Calculations with SevenNet-0 in SevenNet supplied the defect formation energy, maximum shift of a host atom and outward shift of the neighbours of the 11 zinc vacancies in crystals that contain oxygen shown in the table.

```
crystal     crystal structure                                      defect  defect formation energy (eV)  max. shift of a host atom (Å)  mean outward shift of neighbours (Å)
Mg2ZnCdO4                R-3m                Zn vacancy, cell of 31 atoms                         4.379                           0.12                                  0.12
MgZn5O6                    Cm  Zn vacancy (site 4 of 5), cell of 23 atoms                         5.470                           0.28                                  0.22
ScZn3GaO6                 R3m  Zn vacancy (site 3 of 3), cell of 32 atoms                         5.261                           0.39                                  0.33
Mg2ZnO3                 P-3m1                Zn vacancy, cell of 23 atoms                         4.916                           0.09                                  0.08
MgZnCd2O4                Amm2                Zn vacancy, cell of 31 atoms                         5.038                           0.56                                  0.39
ZnCuO2                   P3m1                Zn vacancy, cell of 35 atoms                         3.812                           0.46                                  0.25
MgZnGe2O6                  R3                Zn vacancy, cell of 39 atoms                         4.743                           0.17                                  0.09
Mg3ZnO4                  R-3m                Zn vacancy, cell of 31 atoms                         4.748                           0.10                                  0.08
ZnCdO2                     Cm  Zn vacancy (site 3 of 3), cell of 35 atoms                         4.706                           0.91                                  0.45
Zn2Al3GaO8                 Cm  Zn vacancy (site 2 of 2), cell of 27 atoms                         5.233                           0.17                                  0.12
MgZnO2                   R-3m                Zn vacancy, cell of 51 atoms                         2.764                           0.13                                  0.13
```

The defect formation energy is highest for the Zn vacancy in MgZn5O6, with 5.470 eV, and lowest for the Zn vacancy in MgZnO2, with 2.764 eV. The defect formation energy does not follow the maximum shift of a host atom in any evident manner here.